**Young's modulus and volume per atom in crystals that contain magnesium**

The table lists Young's modulus and volume per atom for 18 crystals that contain magnesium. All values were calculated with PBEsol in the unnamed plane-wave code.

```
crystal	Young's modulus (GPa)	volume per atom (Å³)
Mg5ZnO6 (P4/mmm)	277.75	9.4
Mg2CdO3 (P2_1/m)	209.94	10.6
MgZrTa2O8 (P2)	182.62	11.6
MgZn3O4 (P-43m)	111.75	11.8
MgZrTiO5 (Cmc2_1)	170.96	12.3
MgZnO2 (Pmn2_1)	96.78	12.3
MgZn4CdO6 (Cm)	97.49	12.4
Mg2ZrO4 (I-42d)	72.59	13.6
CaMgCdO3 (C2/m)	90.81	14.1
MgZnGaAgS4 (I-4)	62.72	20.9
Mg2SnSe3 (Immm)	83.79	22.6
MgCuAgSiSe4 (I-4)	51.83	23.0
Mg2Cd3S5 (I-4m2)	48.31	23.8
Mg2Zn4Te3S3 (Cm)	55.59	24.7
MgBe4CdTe6 (P3)	64.17	25.6
MgZnCd2Te2Se2 (P1)	43.97	29.0
Mg2ZnHgTe3S (Cm)	41.78	29.3
Mg3Hg3Te4Se2 (P3m1)	35.63	31.5
```

Of all entries, Mg5ZnO6 shows the highest Young's modulus (277.75 GPa) and Mg3Hg3Te4Se2 the lowest (35.63 GPa). Mostly, the Young's modulus is lower in crystals whose volume per atom is larger. MgBe4CdTe6 and MgCuAgSiSe4 go against this. MgBe4CdTe6 has the larger volume per atom (25.6 Å³ against 23.0 Å³), yet its Young's modulus is higher: 64.17 GPa against 51.83 GPa. Mean Young's modulus: 145.63 GPa for the 9 crystals that contain oxygen, 54.20 GPa for the others.